# Calculated electron affinity, band gap and ionisation energy of films that contain silicon

For each of 15 films that contain silicon, the table shows the electron affinity, band gap and ionisation energy. These are calculated values (revPBE, SIESTA 5.4.2). All structures had been relaxed with PBEsol before these calculations.

| crystal | crystal structure | film | electron affinity (eV) | band gap (eV) | ionisation energy (eV) |
|---|---|---|---|---|---|
| MoSi3C4(11-20) | P3m1 | 6.2 Å | 4.3 | 0.15 | 4.4 |
| Mg2SiSnN4(100) | I-4 | 11.8 Å | 4.6 | 0.20 | 4.9 |
| Si3Ge(010) | Cc | 10.0 Å, H-capped | 3.8 | 0.23 | 4.1 |
| Si2GeC(100) | Pmn2_1 | 10.1 Å | 4.4 | 0.30 | 4.7 |
| Si4GeC3(010) | Cm | 8.0 Å | 4.1 | 0.57 | 4.6 |
| ZrSiC2(11-20) | P6_3mc | 6.6 Å | 2.4 | 0.71 | 3.1 |
| Si5S2O8(10-10) | – | 7 Å, S at the surface | 5.1 | 1.28 | 6.4 |
| Si5Se2O8(10-10) | – | 7 Å, Se at the surface | 4.6 | 1.33 | 5.9 |
| Si2Ge3Sn(11-20) | P3m1 | 8.1 Å, H-capped | 3.1 | 1.36 | 4.4 |
| SiO2(10-10) | – | 7 Å, O at the surface | 5.2 | 2.04 | 7.3 |
| Si5Sn(11-20) | P3m1 | 4.0 Å, H-capped | 2.8 | 2.16 | 5.0 |
| SiGeO4(001) | P-42_1m | 5.6 Å | 5.0 | 2.83 | 7.8 |
| MgSiO3(001) | C2/m | 5.5 Å | 3.3 | 2.95 | 6.2 |
| Lu2Si2O7(110) | C2/m | 10.6 Å | 1.9 | 4.41 | 6.3 |
| HfSiO4(110) | I4_1/amd | 7.0 Å | 3.2 | 4.41 | 7.6 |

There is a clear tendency here. Where the band gap is larger, the ionisation energy is usually higher too. ZrSiC2(11-20) and Mg2SiSnN4(100) go against this. ZrSiC2(11-20) has the larger band gap (0.71 eV against 0.20 eV), yet its ionisation energy is lower (3.1 eV against 4.9 eV).